Here are 11 crystals of space group Fm-3m. For each one the table gives the band gap and mean nearest-neighbour distance. These are calculated values, from revTPSS runs in VASP.

```
crystal    band gap (eV)  mean nearest-neighbour distance (Å)
Ca3In               0.00                                 3.47
Rb3SbBr6            3.01                                 3.14
Li3Pb               0.00                                 2.89
TaCo6W              0.00                                 2.52
Mg6SiTe2C           0.76                                 2.46
K2TaNbO6            1.84                                 2.17
CaMoPb2O6           1.74                                 2.16
Sr2AlBiO6           0.22                                 2.11
In2Ni6C             0.00                                 2.07
Ni6Cu2C             0.00                                 2.00
LuYAl2O6            2.99                                 1.99
```

Do not look for a pattern between mean nearest-neighbour distance and band gap here. The table shows none. Compare Ni6Cu2C and LuYAl2O6. The mean nearest-neighbour distance is nearly equal, 2.00 Å against 1.99 Å, but the band gap is not: 0.00 eV for Ni6Cu2C, 2.99 eV for LuYAl2O6. 4 crystals in the table contain oxygen. Their mean band gap is 1.70 eV. The rest average 0.54 eV.